Values of band gap and ionisation energy are given for 9 films that contain gallium. All were obtained from HSE06@PBE calculations performed with GPAW 26.7.0. Structural relaxation preceded these calculations and was performed with PBE.

```
crystal	crystal structure	film	band gap (eV)	ionisation energy (eV)
AlGaIn2N4(11-20)	P3m1	5.1 Å	1.545	6.041
GaInN2(110)	I-42d	3.4 Å	2.344	6.349
GaAlSb2(010)	Pmc2_1	22.7 Å	1.062	4.884
AlGa2SbAs2(010)	Cm	6.3 Å	0.808	5.304
GaInO3(0001)	R-3	19.1 Å	3.040	7.434
Ga3As2P(010)	Imm2	12.0 Å	1.653	5.366
GaTlTeSe(100)	P4/mbm	8.5 Å	1.192	5.820
Ga2SeS2(100)	Imm2	3.7 Å	3.456	6.757
Al2GaInN4(100)	I-4	9.2 Å	1.366	5.474
```

Of the crystals listed, GaInO3(0001) has the highest ionisation energy (7.434 eV) and GaAlSb2(010) the lowest (4.884 eV). Crystals with a higher ionisation energy generally have a larger band gap as well.

GaTlTeSe(100) departs from this tendency: its ionisation energy is higher than that of Ga3As2P(010) (5.820 eV against 5.366 eV), yet its band gap is smaller (1.192 eV against 1.653 eV). The 4 crystals in the table that contain aluminium differ in mean ionisation energy from the others: 5.426 eV compared with 6.345 eV.